### Survey of density, volume per atom and formation energy across crystals that contain tin

The table below lists the density, volume per atom and formation energy of 10 crystals that contain tin, calculated with PBEsol in Quantum ESPRESSO.

```
crystal      structure  density (g/cm³)  volume per atom (Å³)  formation energy (eV/atom)
Si2Sn           I4/mmm             5.13                18.884                       0.295
CoSn2           I4/mcm             9.27                17.688                      −0.120
Zn2GeSnN4           Pc             6.36                12.348                      −0.183
Ni3Sn         P6_3/mmc             9.85                12.430                      −0.213
Ti3Sn             Cmcm             6.27                17.362                      −0.356
GeSn2Se3         P-3m1             6.19                24.461                      −0.376
ZnHgSnSe2S2         C2             5.71                25.195                      −0.398
Hf5SnN6           C2/m            12.57                12.058                      −1.418
TiSn3O8           P3m1             2.66                27.648                      −1.692
Hf2TiSnO8        I-42m             8.33                10.820                      −2.961
```

Crystals with a higher density tend to have a smaller volume per atom, although the trend is not without exceptions. One departure from the trend concerns CoSn2 and Zn2GeSnN4. With 9.27 g/cm³ against 6.36 g/cm³, CoSn2 has the higher density, but its volume per atom (17.688 Å³) is larger than that of Zn2GeSnN4 (12.348 Å³). Of the two, CoSn2 is denser even though its atoms occupy more volume. The reason is the mean atomic mass, 99 u for CoSn2 and 47 u for Zn2GeSnN4. A comparison of Ti3Sn and GeSn2Se3 shows that a nearly equal density (6.27 g/cm³, 6.19 g/cm³) can go with a clearly different volume per atom (17.362 Å³, 24.461 Å³). The largest volume per atom in the table belongs to TiSn3O8, with 27.648 Å³. At the other end of the range lies Hf2TiSnO8, with 10.820 Å³.